## Density and effective hole mass across crystals that contain phosphorus

The table below lists 13 crystals that contain phosphorus with their density and effective hole mass, all calculated with PBE in VASP.

| crystal | structure | density (g/cm³) | hole mass (mₑ) |
|---|---|---|---|
| Mg3PN | Pnma | 2.665 | 0.3 |
| Al3GaB2P6 | Pm | 2.822 | 0.3 |
| Al3GaB2P6 | Cm | 2.836 | 0.4 |
| Mg2SiSnP4 | I-4 | 2.845 | 0.4 |
| Al4Ga3As3P4 | R3m | 3.589 | 0.2 |
| Al6Sb3As2P | Pm | 3.741 | 0.3 |
| Al3Ga2As3P2 | Cm | 3.748 | 0.2 |
| Al2In3P5 | R3m | 3.817 | 0.2 |
| Al3InAs3P | R3m | 3.868 | 0.3 |
| AlIn3BP5 | Cm | 4.101 | 0.2 |
| Ga3In2P5 | R3m | 4.274 | 0.2 |
| Ga3In4P7 | R3m | 4.369 | 0.1 |
| GaIn5P6 | Pm | 4.511 | 0.1 |

For the density, the two extremes are GaIn5P6, at 4.511 g/cm³, and Mg3PN, at 2.665 g/cm³. Crystals with a larger effective hole mass mostly have a lower density, although this is a tendency rather than a strict rule. An exception appears with Al3InAs3P and Al4Ga3As3P4. The density of Al3InAs3P is higher (3.868 g/cm³, against 3.589 g/cm³ for Al4Ga3As3P4), even though Al3InAs3P has the larger effective hole mass (0.3 mₑ, against 0.2 mₑ).